Here we give the minimum direct gaps for 7 crystals that contain potassium. These are calculated values, obtained with BLYP in SIESTA. All calculations start from structures previously relaxed with PBEsol. Mean atomic masses were not computed in this study but derived from the formulas.

| crystal | structure | mean atomic mass (u) | minimum direct gap (eV) |
|---|---|---|---|
| KLaTi2O6 | Amm2 | 37 | 2.12 |
| K2PtCl6 | Fm-3m | 54 | 1.74 |
| KLaZr2O6 | Amm2 | 46 | 3.52 |
| KCu3S2 | C2/m | 49 | 0.76 |
| KLaSn2O6 | P4/mmm | 51 | 1.80 |
| KLaHf2O6 | Amm2 | 63 | 3.78 |
| K2TaNbO6 | Pm | 45 | 2.13 |

- At the two ends of the minimum direct gap range stand KLaHf2O6, at the top with 3.78 eV, and KCu3S2, at the bottom with 0.76 eV.
- No clear relation between mean atomic mass and minimum direct gap shows up in this table.
- The minimum direct gap climbs without a break along KLaTi2O6 2.12 eV, KLaZr2O6 3.52 eV, KLaHf2O6 3.78 eV, where one element is replaced by the one below it in the periodic table.
- For the other crystals the mean minimum direct gap is 1.54 eV, whereas the 4 crystals that contain lanthanum average 2.81 eV.

Calculations of this kind do not show whether all of these crystals can be made, and some of them exist only on paper.